Calculated values (r2SCAN, VASP) of the density of states near the Fermi level and substitution energy for 12 point defects in crystals that contain nitrogen follow.

| crystal | crystal structure | defect | DOS within 0.4 eV of the Fermi level (states/eV per atom) | substitution energy (eV) |
|---|---|---|---|---|
| Zr3CN | R3c | P-doped, cell of 30 atoms | 0.582 | 1.77 |
| Ta3WN4 | P-6m2 | V-doped, cell of 32 atoms | 0.262 | −0.06 |
| YZrN2 | R-3m | Nb-doped, cell of 28 atoms | 0.229 | 1.70 |
| Zr4Ti4N5 | P-4m2 | Pb-doped, cell of 26 atoms | 0.523 | 2.20 |
| HfNbCN | R3m | Zr-doped, cell of 28 atoms | 0.286 | −1.17 |
| MoN | WC type | W-doped, cell of 36 atoms | 0.546 | 0.44 |
| NbCrN | P4/nmm | Ta-doped, cell of 24 atoms | 0.365 | 0.02 |
| BaN2 | C2/c | O-doped, cell of 24 atoms | 0.527 | −1.41 |
| Zr2HfCN2 | P3m1 | P-doped, cell of 24 atoms | 0.286 | 3.09 |
| Ti8N5 | P-4m2 | F-doped, cell of 26 atoms | 0.595 | 0.63 |
| TaNbVN3 | P3m1 | Na-doped, cell of 24 atoms | 0.322 | 4.16 |
| ZrN | rock salt | Ta-doped, cell of 54 atoms | 0.318 | 2.04 |

Density of states near the Fermi level ranges from 0.229 states/eV per atom for Nb-doped YZrN2 to 0.595 states/eV per atom for F-doped Ti8N5. No clear link between substitution energy and density of states near the Fermi level appears here. All defects here are neutral. Energies are given for atom exchange with the pure elements.